For each of 7 crystals of space group I-4m2, the table gives the c-axis lattice thermal conductivity at 300 K, birefringence and bulk modulus as calculated with PBEsol in VASP 6.6.1.

```
crystal     c-axis lattice thermal conductivity at 300 K (W/(m K))  birefringence, extraordinary less ordinary index  bulk modulus (GPa)
KLiMgTe2                                                      0.58                                            -0.042               20.01
NbGaO4                                                        2.89                                            -0.021              179.46
Mg3Te2S                                                       3.73                                             0.025               41.90
Mg2CdS3                                                       5.94                                            -0.015               59.34
Mg2Zn3SeS4                                                    6.68                                            -0.036               66.90
ZrHfSi2O8                                                    17.50                                             0.057              227.78
TiSiO4                                                       22.73                                             0.067              218.11
```

The bulk modulus and the c-axis lattice thermal conductivity at 300 K tend to move together in this set: crystals with a higher bulk modulus usually have a higher c-axis lattice thermal conductivity at 300 K. An exception to this is NbGaO4. Its bulk modulus (179.46 GPa) is higher than that of Mg2CdS3 (59.34 GPa), yet its c-axis lattice thermal conductivity at 300 K (2.89 W/(m K)) is lower than the 5.94 W/(m K) of Mg2CdS3. At the top of the c-axis lattice thermal conductivity at 300 K range is TiSiO4 with 22.73 W/(m K), and at the bottom is KLiMgTe2 with 0.58 W/(m K).